For 8 crystals of three elements, the table gives the density of states near the Fermi level and Fermi velocity that PBE+rVV10L calculations in VASP yield. Before these calculations, the crystal structures were relaxed with PBE+D3(BJ).

| crystal | structure | DOS within 0.2 eV of the Fermi level (states/eV per atom) | mean Fermi velocity (×10⁵ m/s) |
|---|---|---|---|
| TaSbF | P3m1 | 0.37 | 5.945 |
| ZnSiN2 | P-6m2 | 0.27 | 5.016 |
| HfTeS | P3m1 | 0.23 | 3.913 |
| TiTeSe | P3m1 | 0.42 | 3.897 |
| TaPF | P3m1 | 0.63 | 3.841 |
| Fe2PBr | P4mm | 0.63 | 2.540 |
| TaNF | P3m1 | 0.83 | 2.225 |
| TaAsBr | R3m | 0.96 | 2.100 |

The lowest Fermi velocity belongs to TaAsBr (2.100 ×10⁵ m/s), the highest Fermi velocity to TaSbF (5.945 ×10⁵ m/s). Crystals with a higher Fermi velocity mostly have a lower density of states near the Fermi level. Compare TaSbF with HfTeS: the Fermi velocity is 5.945 ×10⁵ m/s for TaSbF and 3.913 ×10⁵ m/s for HfTeS, while the density of states near the Fermi level is 0.37 states/eV per atom and 0.23 states/eV per atom. So the crystal with the higher Fermi velocity here has the higher density of states near the Fermi level.